Crystals of space group P3m1 compared by mean nearest-neighbour distances

The mean nearest-neighbour distances listed here for 13 crystals of space group P3m1 are calculated values (PBEsol, the unnamed code). The mean atomic mass is not a calculated result but follows from the formula.

<table>
<tr><th>crystal</th><th>mean nearest-neighbour distance (Å)</th><th>mean atomic mass (u)</th></tr>
<tr><td>AgAuPdSn2</td><td>2.7321</td><td>130</td></tr>
<tr><td>In6Sb3As2P</td><td>2.6825</td><td>103</td></tr>
<tr><td>TaW5CN5</td><td>2.1010</td><td>99</td></tr>
<tr><td>TaC</td><td>2.0668</td><td>96</td></tr>
<tr><td>LaAgSeO</td><td>2.4305</td><td>85</td></tr>
<tr><td>YScIn4As5N</td><td>2.5213</td><td>82</td></tr>
<tr><td>NbWCN</td><td>2.1845</td><td>76</td></tr>
<tr><td>SiGe2Sn</td><td>2.4721</td><td>73</td></tr>
<tr><td>AlSbAsN</td><td>2.1558</td><td>59</td></tr>
<tr><td>Si2Sn</td><td>2.4687</td><td>58</td></tr>
<tr><td>AlGaIn4N6</td><td>2.0309</td><td>53</td></tr>
<tr><td>MgGeAsN</td><td>2.0515</td><td>46</td></tr>
<tr><td>ZrSiC2</td><td>1.9788</td><td>36</td></tr>
</table>

Crystals with a larger mean nearest-neighbour distance tend to have a higher mean atomic mass. The tendency fails for SiGe2Sn compared with TaW5CN5. Its mean nearest-neighbour distance is larger (2.4721 Å against 2.1010 Å), but its mean atomic mass is lower (73 u against 99 u). The same deviation occurs for Si2Sn and TaC. With 2.4687 Å against 2.0668 Å, Si2Sn has the larger mean nearest-neighbour distance, yet its mean atomic mass of 58 u is lower than the 96 u of TaC. AgAuPdSn2 has the largest mean nearest-neighbour distance in the table (2.7321 Å), and ZrSiC2 has the smallest mean nearest-neighbour distance (1.9788 Å).